# Density of states near the Fermi level and volume per atom of crystals of two elements

Calculation setup: PBEsol, code VASP 6.6.1. The table gives density of states near the Fermi level and volume per atom for 16 crystals of two elements.

```
crystal   structure  DOS within 0.2 eV of the Fermi level (states/eV per atom)  volume per atom (Å³)
Si3C           Imm2                                                      0.160                14.691
ZnAg           R-3m                                                      0.270                15.384
In4Cu3       I4/mmm                                                      0.363                18.764
MgCd           R-3m                                                      0.379                21.264
CrAl3    Cu3Au type                                                      0.381                14.451
SnP         WC type                                                      0.393                21.110
Mg3Cd    Cu3Au type                                                      0.406                21.342
MoSi           Cmmm                                                      0.702                14.088
Ni3Te2       P2_1/m                                                      0.819                16.720
ZnRe      CsCl type                                                      0.821                13.606
Cu2Rh         P-3m1                                                      0.822                12.264
WF3            R-3c                                                      0.997                15.750
CoF3      ReO3 type                                                      1.070                13.094
Ti3Ni5        Im-3m                                                      1.168                12.224
Y2In       P6_3/mmc                                                      1.308                27.223
Pt3Ir         P-6m2                                                      1.762                14.873
```

Density of states near the Fermi level ranges from 0.160 states/eV per atom for Si3C to 1.762 states/eV per atom for Pt3Ir. There is no discernible trend of volume per atom with density of states near the Fermi level among these entries. MgCd and CrAl3 have nearly the same density of states near the Fermi level (0.379 states/eV per atom and 0.381 states/eV per atom) but clearly different volume per atom (21.264 Å³ and 14.451 Å³).